# Crystals of three elements: band gap, effective electron mass and effective hole mass

Calculated band gap, effective electron mass and effective hole mass are tabulated for 10 crystals of three elements. Calculations were done with PBE in GPAW. Structures were relaxed beforehand with PBE+D3(BJ), not with the method used here. Calculated band gaps at the PBE level are usually lower than measured ones.

| crystal | band gap (eV) | electron mass (mₑ) | hole mass (mₑ) |
|---|---|---|---|
| W4Se7S (P3m1) | 0.7 | 0.502 | 0.97 |
| Hf2Se3S (P-3m1) | 0.3 | 0.387 | 0.29 |
| LiH2N (P4_2/ncm) | 3.5 | 0.533 | 1.53 |
| WMo3S8 (P-6m2) | 0.8 | 0.592 | 0.72 |
| BiSeCl (Pnma) | 1.6 | 0.332 | 1.05 |
| CdPtBr6 (R-3m) | 0.9 | 0.267 | 2.35 |
| Sn3SeS5 (R3) | 1.0 | 0.369 | 0.75 |
| MoSeS (P-6m2) | 0.7 | 0.648 | 0.77 |
| HfPtS4 (P2/m) | 0.6 | 0.439 | 0.62 |
| Sn4Se5S3 (Cm) | 0.7 | 0.406 | 0.77 |

Where the band gap is larger, the effective hole mass is usually larger as well. The trend is not followed by Sn3SeS5 and W4Se7S. The band gap of Sn3SeS5 is larger (1.0 eV, against 0.7 eV for W4Se7S), while the effective hole mass of Sn3SeS5, at 0.75 mₑ, is smaller than the 0.97 mₑ of W4Se7S.

The band gap ranges from 0.3 eV for Hf2Se3S to 3.5 eV for LiH2N. The 7 crystals that contain sulfur have a mean band gap of 0.7 eV, the others a mean of 2.0 eV.